The table gives calculated values of the substitution energy, distance to the site's neighbours and density of states near the Fermi level for 7 point defects in crystals that contain cadmium. The calculations were done in VASP 6.6.1 with PBE.

| crystal | crystal structure | defect | substitution energy (eV) | mean distance to neighbours (Å) | DOS within 0.4 eV of the Fermi level (states/eV per atom) |
|---|---|---|---|---|---|
| Sc3Ta3Cd2 | P-4m2 | Nb-doped, cell of 32 atoms | -0.086 | 3.009 | 0.92 |
| ScCd3 | P6_3/mmc | Zr-doped, cell of 24 atoms | 0.508 | 3.132 | 0.60 |
| Zr4AlCdC2 | P-6m2 | Ga-doped, −0.75% biaxial strain in the (0001) plane, cell of 32 atoms | -0.265 | 3.167 | 0.54 |
| Li4In2CdPd | R3m | Zn-doped, cell of 32 atoms | 0.032 | 3.022 | 0.34 |
| Be3Cd2TeS4 | R3m | Cl-doped, cell of 30 atoms | 1.390 | 2.660 | 0.22 |
| CdSnP2 | R3m | Sb-doped, cell of 28 atoms | 0.868 | 2.668 | 0.21 |
| CdO | rock salt | F-doped, cell of 32 atoms | -1.363 | 2.486 | 0.04 |

As a rough trend, the density of states near the Fermi level is higher for crystals whose distance to the site's neighbours is larger. An exception is Ga-doped Zr4AlCdC2: its distance to the site's neighbours is larger than that of Nb-doped Sc3Ta3Cd2 (3.167 Å against 3.009 Å), yet its density of states near the Fermi level is lower (0.54 states/eV per atom against 0.92 states/eV per atom). The highest density of states near the Fermi level is found for Nb-doped Sc3Ta3Cd2 and the lowest for F-doped CdO, with values of 0.92 states/eV per atom and 0.04 states/eV per atom. Each defect is treated as neutral, and its energy is calculated for atoms exchanged with the pure elements.